Each of the 12 crystals of space group P-4m2 in the table was calculated with PET-OMat-S in UPET, and the columns give the elastic constant C11, minimum optical phonon frequency and elastic constant C12 that came out.

```
crystal     C11 (GPa)  min. optical phonon at Γ (cm⁻¹)  C12 (GPa)
HgSnS2          48.42                             16.4       34.6
CsNaSnN2        65.25                             44.4       43.1
Y2MnFePb2       88.52                             26.8       52.0
AlGa7Sb8        90.56                             32.2       15.8
MgCuS2          94.23                             99.8       43.5
ZnCuS2         107.96                             89.6       46.9
KCuMoN2        142.89                             45.1      114.3
Si11Sn         160.90                             67.4       28.3
Ni3Pt3Pb2      202.55                             53.5      135.6
Fe2Co3Cu3      203.95                            138.8      134.8
V2Cu3Ir3       288.25                             72.5      188.0
V3Ga2Co3N2     336.36                             25.8      112.0
```

Sorted from the highest elastic constant C11 to the lowest elastic constant C11, the list starts with V3Ga2Co3N2 at 336.36 GPa and ends with HgSnS2 at 48.42 GPa. If you compare two crystals from the table, the one with the higher elastic constant C11 usually also has the higher elastic constant C12. An example that breaks the trend is Si11Sn, which has a higher elastic constant C11 than Y2MnFePb2 (160.90 GPa and 88.52 GPa) but an elastic constant C12 that is lower (28.3 GPa and 52.0 GPa). Of the crystals in the table, 3 contain sulfur. Their mean elastic constant C11 is 83.54 GPa, while the others have a mean of 175.47 GPa.